**Calculated mean nearest-neighbour distance and density for crystals of space group Pm**

The following mean nearest-neighbour distance and density values were obtained from MACE 0.3.16 calculations with MACE-MPA-0. The set comprised 14 crystals of space group Pm. The mean atomic mass listed was obtained from the formula of each crystal.

| crystal | mean nearest-neighbour distance (Å) | mean atomic mass (u) | density (g/cm³) |
|---|---|---|---|
| Al3InAs3P | 2.46 | 56.4 | 3.89 |
| Mg3Zn4CdO8 | 2.00 | 35.9 | 4.64 |
| HfSi4GeN8 | 1.77 | 34.0 | 4.74 |
| Ti2V2PdSi3 | 2.45 | 48.5 | 5.50 |
| Zr4Ti3TaSi8 | 2.53 | 57.1 | 5.82 |
| HfGe2N4 | 1.88 | 54.3 | 6.50 |
| Ta3Al3N8 | 1.91 | 52.6 | 6.57 |
| Hf3Si2GeN8 | 1.85 | 55.5 | 6.72 |
| Bi3As5Te6 | 2.83 | 126.2 | 6.87 |
| Si4Ge3Pb4C5 | 2.11 | 76.2 | 6.89 |
| TaNb3P4 | 2.44 | 72.9 | 7.15 |
| IrRu2MoO8 | 1.99 | 51.5 | 7.58 |
| Pb2TeSe | 3.15 | 155.2 | 7.85 |
| NiAgPt2Si4 | 2.40 | 83.6 | 9.31 |

Pb2TeSe came out with the largest mean nearest-neighbour distance, 3.15 Å. At the other end, HfSi4GeN8 gave 1.77 Å. In most cases, the crystals with the higher mean atomic mass also showed the larger mean nearest-neighbour distance.

The trend did not hold for Hf3Si2GeN8 compared with Mg3Zn4CdO8. Although Hf3Si2GeN8 had the higher mean atomic mass (55.5 u versus 35.9 u), its mean nearest-neighbour distance (1.85 Å) was smaller than that of Mg3Zn4CdO8 (2.00 Å). Comparing HfGe2N4 with Ti2V2PdSi3 gave one more exception. For HfGe2N4, the mean atomic mass was higher (54.3 u as opposed to 48.5 u), whereas the mean nearest-neighbour distance was smaller (1.88 Å as opposed to 2.45 Å). Similar mean atomic mass did not mean similar mean nearest-neighbour distance here: Al3InAs3P and Hf3Si2GeN8 had 56.4 u and 55.5 u, but 2.46 Å and 1.85 Å.